# Gadolinium-doped crystals with their calculated change in volume per atom, distance to the site's neighbours and substitution energy

Below are 6 gadolinium-doped crystals with their change in volume per atom, distance to the site's neighbours and substitution energy. The values come from PBEsol calculations run in VASP 6.6.1.

```
crystal   crystal structure                      defect  change in volume (%)  mean distance to neighbours (Å)  substitution energy (eV)
Ga2O3                  R-3c  Gd-doped, cell of 40 atoms                 3.012                            2.252                     -2.71
InCuSe2               I-42d  Gd-doped, cell of 32 atoms                 0.998                            2.742                     -2.16
InSb            zinc blende  Gd-doped, cell of 32 atoms                 1.423                            2.983                     -0.39
BaTiO3                 Amm2  Gd-doped, cell of 30 atoms                -2.195                            2.746                     -0.37
LaCo2Ge2             I4/mmm  Gd-doped, cell of 25 atoms                -1.401                            3.181                     -0.11
YOs2               P6_3/mmc  Gd-doped, cell of 36 atoms                 0.084                            3.143                      0.17
```

The substitution energy ranges from -2.71 eV for Gd-doped Ga2O3 to 0.17 eV for Gd-doped YOs2. There is a broad trend in the table. A higher substitution energy tends to go with a larger distance to the site's neighbours, though not in every case. Gd-doped BaTiO3 and Gd-doped InSb go against this. Although Gd-doped BaTiO3 has the higher substitution energy of the two (-0.37 eV and -0.39 eV), its distance to the site's neighbours of 2.746 Å is smaller than the 2.983 Å of Gd-doped InSb. These energies are for neutral defects. The pure elements serve as the source and sink of atoms.